For 10 crystals that contain gold the calculated density and volume per atom are given below. The calculations used LDA and were run in SIESTA. Unlike the other columns, the mean atomic mass is taken from the formula rather than calculated.

| crystal | density (g/cm³) | mean atomic mass (u) | volume per atom (Å³) |
|---|---|---|---|
| LiAu2F4 (spinel) | 8.40 | 68.12 | 13.462 |
| ScAuGe (half-Heusler) | 8.99 | 104.85 | 19.364 |
| Ti3Au (Pm-3n) | 9.08 | 85.14 | 15.564 |
| Au8TeSe4S3 (P3m1) | 9.33 | 132.21 | 23.531 |
| Zn6Ni5Au (Pmmm) | 10.48 | 73.56 | 11.658 |
| Ni3AuSn2 (P6/mmm) | 10.73 | 101.74 | 15.749 |
| In4CuAg6Au (Cm) | 10.88 | 113.92 | 17.383 |
| AlAu (Fd-3m) | 11.26 | 111.98 | 16.512 |
| Au4Pt (Im-3m) | 15.97 | 196.59 | 20.439 |
| InAu6Sn (P4/mmm) | 16.42 | 176.92 | 17.888 |

There is a tendency for mean atomic mass and volume per atom to go up together, with some exceptions. For In4CuAg6Au and ScAuGe the order is different: In4CuAg6Au has the higher mean atomic mass (113.92 u versus 104.85 u), while its volume per atom (17.383 Å³) is smaller than that of ScAuGe (19.364 Å³). Of all entries, Au8TeSe4S3 shows the largest volume per atom (23.531 Å³) and Zn6Ni5Au the smallest (11.658 Å³).